**Transverse speed of sound and volume per atom for a set of crystals that contain sodium**

For 9 crystals that contain sodium, we calculated the transverse speed of sound and volume per atom with PBEsol, using VASP. The results are collected in the table below.

```
crystal            transverse speed of sound (km/s)  volume per atom (Å³)
NaTaN2 (R-3m)                                  3.53                  11.8
NaYF4 (R-3m)                                   2.97                  13.7
Na3P2NO6 (Imm2)                                2.09                  14.7
NaLi5P2 (P3m1)                                 4.20                  15.9
KNa3H4 (Pm-3m)                                 3.38                  16.2
NaLiCu2Se2 (P4mm)                              1.92                  17.3
NaAs (P2_12_12_1)                              1.69                  23.9
Na3Sb (I4/mmm)                                 1.99                  25.7
KNa (CsCl type)                                1.52                  52.0
```

As a rule, the transverse speed of sound tends to be lower where the volume per atom is larger. Compare NaLi5P2 and NaYF4: NaLi5P2 has a larger volume per atom, 15.9 Å³ against 13.7 Å³, and still its transverse speed of sound of 4.20 km/s is higher than the 2.97 km/s of NaYF4. Of all entries, NaLi5P2 has the highest transverse speed of sound (4.20 km/s), while KNa has the lowest (1.52 km/s).